Table of density and volume per atom for crystals that contain chromium

I calculated the density and volume per atom of 10 crystals that contain chromium with PBEsol, using the unnamed code, and the table lists the results. The mean atomic mass in the table is not a result of the calculations. It follows directly from the formula.

| crystal | structure | density (g/cm³) | volume per atom (Å³) | mean atomic mass (u) |
|---|---|---|---|---|
| Cr2FeS4 | spinel | 4.20 | 16.28 | 41 |
| CrO2 | P4_2/mnm | 5.01 | 9.29 | 28 |
| CuCrO2 | chalcopyrite | 5.42 | 11.31 | 37 |
| Cr2AlC | P6_3/mmc | 5.50 | 10.79 | 36 |
| TiCr2 | cubic Laves | 6.48 | 12.98 | 51 |
| Cr2GeC | P6_3/mmc | 7.24 | 10.82 | 47 |
| Cr2As | P4/nmm | 7.80 | 12.70 | 60 |
| NbCr2 | cubic Laves | 8.07 | 13.51 | 66 |
| Cr3As | I4/mmm | 8.12 | 11.81 | 58 |
| CrMo3 | Cu3Au type | 9.67 | 14.59 | 85 |

The largest volume per atom in the table belongs to Cr2FeS4 (16.28 Å³), the smallest to CrO2 (9.29 Å³). I see a general tendency for the mean atomic mass to be higher in crystals whose volume per atom is larger. Compare Cr2FeS4 and Cr2As. Although the volume per atom of Cr2FeS4 (16.28 Å³) is larger than that of Cr2As (12.70 Å³), the mean atomic mass of Cr2FeS4 (41 u) is lower than that of Cr2As (60 u).